The values in this table come from PBE calculations in GPAW and cover the density of states near the Fermi level, maximum atomic spin moment and degree of spin polarisation near the Fermi level of 14 crystals of space group P4/mmm. All calculations use structures relaxed beforehand with PBEsol.

| crystal | DOS within 0.2 eV of the Fermi level (states/eV per atom) | max. spin moment of an atom (μB) | degree of spin polarisation (%) |
|---|---|---|---|
| MnCoNi6 | 1.1 | 3.14 | 60 |
| MnFe3N | 1.1 | 2.94 | 33 |
| FeCoNi6 | 1.2 | 2.79 | 75 |
| Fe6NiPt | 1.0 | 2.70 | 53 |
| TiMnPb2O6 | 0.1 | 2.64 | 93 |
| Mn2ZnAl | 0.7 | 2.46 | 46 |
| Ba2CoMoO6 | 0.4 | 2.32 | 59 |
| ScFe2BiO6 | 0.6 | 2.28 | 73 |
| Mn6ZnAlC2 | 0.8 | 2.22 | 40 |
| Mn6ZnGaC2 | 0.8 | 2.20 | 43 |
| Mn6ZnInC2 | 0.9 | 1.86 | 43 |
| Co2AgIr | 1.1 | 1.83 | 51 |
| TiNbCo2 | 1.0 | 1.12 | 45 |
| NiCu | 0.9 | 0.62 | 59 |

Across these crystals, knowing the maximum atomic spin moment tells little about the density of states near the Fermi level.